We now look at 10 point defects in crystals that contain sulfur. Their maximum shift of a host atom, outward shift of the neighbours and defect formation energy, as given below, come from MACE-MPA-0+D3(BJ) calculations carried out in MACE 0.3.16.

| crystal | crystal structure | defect | max. shift of a host atom (Å) | mean outward shift of neighbours (Å) | defect formation energy (eV) |
|---|---|---|---|---|---|
| WSeS | P-6m2 | W vacancy (next to 6 S), cell of 23 atoms | 0.101 | -0.1 | 4.4 |
| ZrHfSe3S | P3m1 | Se vacancy (site 1 of 3), cell of 23 atoms | 0.128 | 0.1 | 3.2 |
| Ga3InS4 | P3m1 | Ga vacancy (site 2 of 3), cell of 31 atoms | 1.486 | 0.2 | 3.0 |
| In4TeSe2S | P3m1 | Se vacancy (site 2 of 2), cell of 31 atoms | 0.332 | -0.3 | 2.5 |
| Sn2Se3S | P3m1 | S vacancy, cell of 23 atoms | 0.599 | 0.1 | 1.6 |
| Ga3InSe2S2 | P3m1 | Se vacancy (next to 3 In), cell of 31 atoms | 0.329 | -0.3 | 1.5 |
| Na3AgS2 | Ibam | S-on-Ag antisite, cell of 24 atoms | 0.309 | 0.2 | 0.5 |
| Ti2Sn3Se4S6 | P3m1 | Se-on-S antisite (site 4 of 6), cell of 45 atoms | 0.082 | 0.1 | 0.3 |
| KNa5S6 | Amm2 | Na-on-S antisite (site 1 of 2), cell of 36 atoms | 1.503 | -1.5 | 0.1 |
| HfSn2SeS5 | P3m1 | S-on-Se antisite, cell of 36 atoms | 0.031 | 0.0 | -0.3 |

The Na-on-S antisite in KNa5S6 has the largest maximum shift of a host atom of the table, 1.503 Å. At the other end is the S-on-Se antisite in HfSn2SeS5, with 0.031 Å. For this set of crystals, the outward shift of the neighbours and the maximum shift of a host atom vary without any clear link between them. The 7 crystals that contain selenium have a mean maximum shift of a host atom of 0.229 Å, while the others have a mean of 1.099 Å. The defect energies are for neutral defects, with atoms exchanged with the pure elements.